## Maximum shift of a host atom and outward shift of the neighbours of point defects in crystals that contain boron

This table holds calculated values of the maximum shift of a host atom and outward shift of the neighbours for 10 point defects in crystals that contain boron. The calculations were done in VASP 6.6.1 at the PBEsol level.

```
crystal      crystal structure                                                                 defect  max. shift of a host atom (Å)  mean outward shift of neighbours (Å)
GaInB2N4                   I-4                              B vacancy (site 2 of 2), cell of 31 atoms                           0.26                                 0.241
GaBAsP                     R3m  P vacancy, −1.2% biaxial strain in the (0001) plane, cell of 27 atoms                           0.45                                 0.167
CaTiB4C4                  P4/m                                           Ti vacancy, cell of 39 atoms                           0.27                                 0.031
Li3BN2                I4_1/amd                             Li vacancy (8-fold site), cell of 23 atoms                           1.22                                 0.012
B2Te5                     I4/m                                            B vacancy, cell of 27 atoms                           0.12                                 0.115
AlB2PN2                   Imm2                              N vacancy (next to 4 B), cell of 29 atoms                           0.34                                 0.236
AlGaB2P4                  P3m1                       Al-on-B antisite (site 1 of 2), cell of 32 atoms                           0.30                                 0.222
Al3GaB2N6                 P31m                                     Ga-on-B antisite, cell of 36 atoms                           0.26                                 0.258
AlB5N6                      R3                              B vacancy (site 1 of 3), cell of 47 atoms                           0.37                                 0.138
Al4B2Sb3As3               P3m1             As-on-Sb antisite (next to 3 Al and 1 B), cell of 36 atoms                           0.16                                -0.161
```

Knowing the outward shift of the neighbours of a crystal here tells us little about its maximum shift of a host atom. If we separate out the 4 crystals that contain gallium, their outward shift of the neighbours averages 0.222 Å. For the rest, the average is 0.062 Å.